Calculated volume per atom and shortest interatomic distance across crystals with the rock-salt structure

We run the unnamed code with r2SCAN on 6 crystals with the rock-salt structure and report their calculated volume per atom and shortest interatomic distance in the table. The formula alone fixes the mean atomic mass, so the calculations do not affect it.

<table>
<tr><th>crystal</th><th>volume per atom (Å³)</th><th>mean atomic mass (u)</th><th>shortest distance (Å)</th></tr>
<tr><td>LiCl</td><td>16.7</td><td>21.20</td><td>2.56</td></tr>
<tr><td>NaCl</td><td>22.0</td><td>29.22</td><td>2.80</td></tr>
<tr><td>KCl</td><td>31.1</td><td>37.27</td><td>3.15</td></tr>
<tr><td>NbC</td><td>11.2</td><td>52.46</td><td>2.24</td></tr>
<tr><td>RbCl</td><td>36.2</td><td>60.46</td><td>3.31</td></tr>
<tr><td>InSb</td><td>28.2</td><td>118.29</td><td>3.04</td></tr>
</table>

The volume per atom and the shortest interatomic distance put all the crystals in one and the same order. Replacing the element by the next one down its group, as in LiCl 2.56 Å, NaCl 2.80 Å, KCl 3.15 Å, RbCl 3.31 Å, increases the shortest interatomic distance each time.